Calculations with PBE in VASP 6.6.1 supplied the density, basal-plane Drude plasma energy and volume per atom shown below for 10 crystals of space group R-3m that contain platinum.

| crystal | density (g/cm³) | basal-plane Drude plasma energy (eV) | volume per atom (Å³) |
|---|---|---|---|
| PdPt | 16.2 | 7.4 | 15.43 |
| CuPt | 15.3 | 7.4 | 14.01 |
| Co2PtRh | 13.0 | 7.0 | 13.25 |
| NiPt | 15.5 | 7.0 | 13.57 |
| CoNi2Pt | 12.4 | 7.0 | 12.40 |
| FeNi2Pt | 12.1 | 6.8 | 12.62 |
| Ni2PdPt | 12.9 | 6.7 | 13.46 |
| CoPtO2 | 11.3 | 5.3 | 10.53 |
| CoPtTe2 | 9.4 | 3.8 | 22.56 |
| CoPtSe2 | 9.3 | 3.8 | 18.35 |

Averaged over the 5 crystals that contain cobalt, the basal-plane Drude plasma energy is 5.4 eV. The remaining crystals average 7.1 eV. On the whole, the basal-plane Drude plasma energy is higher where the density is higher. One exception is NiPt: its density of 15.5 g/cm³ is higher than the 15.3 g/cm³ of CuPt, but its basal-plane Drude plasma energy, 7.0 eV, is lower than that of CuPt, 7.4 eV.

PBE usually gives volumes slightly larger than measured, and so densities slightly too low.